Elastic constant C11, shear modulus, elastic constant C44 and band gap across crystals that contain gallium

Below are the elastic constant C11, shear modulus, elastic constant C44 and band gap of 16 crystals that contain gallium. None of these numbers are measured. They come from PBEsol calculations done in the unnamed code.

| crystal | C11 (GPa) | shear modulus (GPa) | C44 (GPa) | band gap (eV) |
|---|---|---|---|---|
| ScAl2GaO6 (R3) | 388.8 | 106.55 | 103 | 4.7 |
| Ga2CdSe4 (I-4) | 53.2 | 20.35 | 30 | 1.4 |
| Al4GaAs5 (R3m) | 133.0 | 40.21 | 35 | 1.2 |
| Al3GaCd4As4S4 (R3m) | 108.6 | 28.43 | 24 | 1.0 |
| Ga3AlAs4 (P-4m2) | 134.8 | 42.32 | 54 | 0.7 |
| GaCu2BS4 (I-42m) | 147.1 | 46.79 | 62 | 0.7 |
| Ga2InN3 (P-3m1) | 389.7 | 121.48 | 116 | 0.4 |
| GaIn2As3 (P3m1) | 102.3 | 29.79 | 26 | 0.0 |
| Ga5SbAs3P (R3m) | 122.8 | 39.00 | 36 | 0.0 |
| BaGa2 (P4/nmm) | 65.1 | 20.37 | 18 | 0.0 |
| GaMo2C (R3m) | 351.3 | 120.73 | 145 | 0.0 |
| V2GaC (R3m) | 367.1 | 136.46 | 147 | 0.0 |
| GaIn3N4 (P3m1) | 224.2 | 59.61 | 51 | 0.0 |
| Ga5InSb6 (P3m1) | 89.7 | 27.70 | 22 | 0.0 |
| SrZnGaPt (R3m) | 154.0 | 28.05 | 16 | 0.0 |
| NbMnGaCo (F-43m) | 352.3 | 106.19 | 114 | 0.0 |

The elastic constant C44 and the shear modulus broadly move together here. A higher elastic constant C44 usually means a higher shear modulus, though not in every case. The trend does not hold everywhere. Ga2CdSe4 has a higher elastic constant C44 than SrZnGaPt (30 GPa vs. 16 GPa), and still its shear modulus (20.35 GPa) is lower than that of SrZnGaPt (28.05 GPa). At the top end of the shear modulus column sits V2GaC with 136.46 GPa. At the bottom end sits Ga2CdSe4 with 20.35 GPa.